## Crystals that contain gallium and their band gaps

Below are band gaps of 8 crystals that contain gallium, calculated with r2SCAN+D4 using VASP. Before these calculations, all structures had been relaxed with PBEsol. The column of mean atomic mass is taken from the formulas alone.

| crystal | structure | band gap (eV) | mean atomic mass (u) |
|---|---|---|---|
| Ga2SeS2 | Cc | 1.59 | 56.5 |
| AlGaO3 | Pnma | 3.49 | 28.9 |
| GaAlN2 | R-3m | 3.00 | 31.2 |
| GaInN2 | P3m1 | 0.70 | 53.1 |
| GaIn3As4 | P-43m | 0.25 | 89.2 |
| GaIn3N4 | P2/m | 0.20 | 58.8 |
| GaIn3N4 | Pm-3m | 0.00 | 58.8 |
| GaSb | zinc blende | 0.47 | 95.7 |

Crystals with a larger band gap mostly have a lower mean atomic mass. The trend does not hold for GaSb and GaIn3N4 (Pm-3m). Although the band gap of GaSb is larger (0.47 eV versus 0.00 eV), its mean atomic mass is higher (95.7 u versus 58.8 u).

Band gap ranges from 0.00 eV for GaIn3N4 (Pm-3m) up to 3.49 eV for AlGaO3. Split by whether they contain indium, the crystals differ in mean band gap: 0.29 eV for those 4, 2.14 eV for the others.